## Density and mean nearest-neighbour distance of crystals that contain palladium

For this table we took 11 crystals that contain palladium and ran SevenNet-l3i5 calculations in SevenNet 0.13.0 to get their density and mean nearest-neighbour distance. The mean atomic mass column came from the formulas, not from the calculations.

| crystal | structure | density (g/cm³) | mean atomic mass (u) | mean nearest-neighbour distance (Å) |
|---|---|---|---|---|
| MgZnPd | Imma | 6.5 | 65.4 | 2.6884 |
| Ni2PdSi3 | P4mm | 6.9 | 51.3 | 2.3493 |
| PdSi | NiAs type | 7.0 | 67.3 | 2.5229 |
| LaPd2Si2 | I4/mmm | 7.3 | 81.6 | 2.6256 |
| BaPd2As2 | I4/mmm | 7.6 | 100.0 | 2.7752 |
| NaDyPd6O8 | Pm-3 | 8.0 | 59.5 | 2.1204 |
| NiPd2SiGe2 | P-4m2 | 8.1 | 74.1 | 2.5244 |
| CoCuAgPd | P3m1 | 9.0 | 84.2 | 2.5395 |
| PdPtSi2 | Pmc2_1 | 9.7 | 89.4 | 2.4571 |
| Co2Pd | CdI2 type | 9.8 | 74.8 | 2.5099 |
| Pd3Sn | Fm-3m | 11.0 | 109.5 | 2.7813 |

- Pd3Sn stood out with the highest density of the set, 11.0 g/cm³, and MgZnPd with the lowest density, 6.5 g/cm³.
- On the whole, mean atomic mass and density moved together here. Where the mean atomic mass was higher, the density was mostly higher.
- BaPd2As2 and Co2Pd were among the cases that broke the trend. With 100.0 u, BaPd2As2 had a mean atomic mass that was higher than the 74.8 u of Co2Pd, and still its density of 7.6 g/cm³ was lower than the 9.8 g/cm³ of Co2Pd.
- Even with heavier atoms, BaPd2As2 ended up less dense than Co2Pd, since its volume per atom was 21.9 Å³ and that of Co2Pd was only 12.7 Å³.
- We saw the same thing again with PdSi and NaDyPd6O8. Of the two, PdSi had the higher mean atomic mass (67.3 u versus 59.5 u), and still it had the lower density, 7.0 g/cm³ versus 8.0 g/cm³.
- We saw that PdSi was less dense than NaDyPd6O8 despite its heavier atoms. They simply took up more room, at 16.0 Å³ per atom versus 12.4 Å³.